For 9 crystals of space group Pmm2, we worked out the effective electron mass and band gap. The method was PBE, and the program was CP2K 2026.2. The table shows the values. The crystal structures were relaxed with rev-vdW-DF2 before these calculations. We did not calculate the mean atomic mass. It comes directly from the formula of each crystal.

| crystal | mean atomic mass (u) | electron mass (mₑ) | band gap (eV) |
|---|---|---|---|
| NbPb2BiO6 | 81.23 | 0.563 | 1.35 |
| NbSn2SbO6 | 54.81 | 0.608 | 0.92 |
| TaPb2SbO6 | 81.31 | 0.494 | 0.65 |
| TaInPb2O6 | 80.62 | 0.378 | 2.54 |
| InPb2PO6 | 65.62 | 0.285 | 1.11 |
| NbInPb2O6 | 71.81 | 0.445 | 2.34 |
| TaPb2BiO6 | 90.03 | 0.556 | 1.31 |
| Ba2TaBiO6 | 76.06 | 1.087 | 1.81 |
| TaSn2BiO6 | 72.33 | 0.634 | 1.51 |

For these crystals, the band gap does not follow the mean atomic mass in any clear way. Taking only the 3 crystals that contain indium, the mean band gap is 2.00 eV. Taking all the others, it is 1.26 eV. TaInPb2O6 has the largest band gap in the table, at 2.54 eV. TaPb2SbO6 has the smallest band gap, at 0.65 eV.